The minimum direct gaps of 8 crystals of two elements appear in the table that follows. They come from calculations with HSEsol, carried out in VASP. Before these calculations were made, each structure was relaxed using HSE06+D3. Unlike the other columns, the mean atomic mass needs no calculation beyond the formula itself.

\begin{tabular}{lrrr}
\hline
crystal & structure & mean atomic mass (u) & minimum direct gap (eV) \\
\hline
HgCl & I4/mmm & 118.0 & 4.1 \\
HgF & I4/mmm & 109.8 & 3.6 \\
HgBr & I4/mmm & 140.2 & 3.5 \\
HgI & I4/mmm & 163.7 & 2.7 \\
AuCl3 & P2\_1/c & 75.8 & 2.6 \\
MoS2 & P6\_3/mmc & 53.4 & 2.2 \\
ZrSe2 & R-3m & 83.1 & 1.8 \\
SbS2 & C2/m & 62.0 & 1.4 \\
\hline
\end{tabular}

Looking down the minimum direct gap column, the values run from 1.4 eV for SbS2 up to 4.1 eV for HgCl. The minimum direct gap and the mean atomic mass broadly rise together: the crystals with a larger minimum direct gap are, for the most part, those with a higher mean atomic mass. Compare HgCl with HgI: HgCl has the larger minimum direct gap, 4.1 eV as against 2.7 eV, and yet its mean atomic mass (118.0 u) is lower than that of HgI (163.7 u). The series HgF 3.6 eV, HgCl 4.1 eV, HgBr 3.5 eV, HgI 2.7 eV shows no steady trend in the minimum direct gap as one element is replaced by the next one down its group. If we group together the 4 crystals that contain mercury, their minimum direct gaps average 3.5 eV. The other crystals average 2.0 eV.